Computed mean nearest-neighbour distance, formation energy and density for crystals of space group Pm-3m

Listed below are the mean nearest-neighbour distance, formation energy and density of 8 crystals of space group Pm-3m, as calculated in VASP with PBE. The mean atomic mass listed in the table is not a result of the calculations but follows directly from the chemical formula.

| crystal | mean atomic mass (u) | mean nearest-neighbour distance (Å) | formation energy (eV/atom) | density (g/cm³) |
|---|---|---|---|---|
| VMn3N | 46.0 | 2.019 | -0.280 | 7.36 |
| Zr3TaC4 | 62.8 | 2.322 | -0.871 | 8.34 |
| Ta3NbC4 | 85.5 | 2.240 | -0.641 | 12.63 |
| Mg8Si3Ge | 29.3 | 2.758 | -0.187 | 2.25 |
| Hf3NbN4 | 85.6 | 2.254 | -1.567 | 12.41 |
| TiTa3P4 | 89.3 | 2.524 | -0.609 | 9.23 |
| Rb8Se3S | 79.4 | 3.455 | -1.051 | 3.03 |
| Ti3CoSi8 | 35.6 | 2.340 | -0.129 | 3.56 |

Of the crystals in the table, Ti3CoSi8 has the highest formation energy (-0.129 eV/atom) and Hf3NbN4 the lowest (-1.567 eV/atom). A tendency can be observed for the formation energy to be lower in crystals whose mean atomic mass is higher, though not without exceptions. TiTa3P4 departs from this tendency: its mean atomic mass is higher than that of Rb8Se3S (89.3 u against 79.4 u), yet its formation energy is higher (-0.609 eV/atom against -1.051 eV/atom). A similar mean atomic mass, 85.5 u for Ta3NbC4 and 85.6 u for Hf3NbN4, does not imply a similar formation energy: the values are -0.641 eV/atom and -1.567 eV/atom.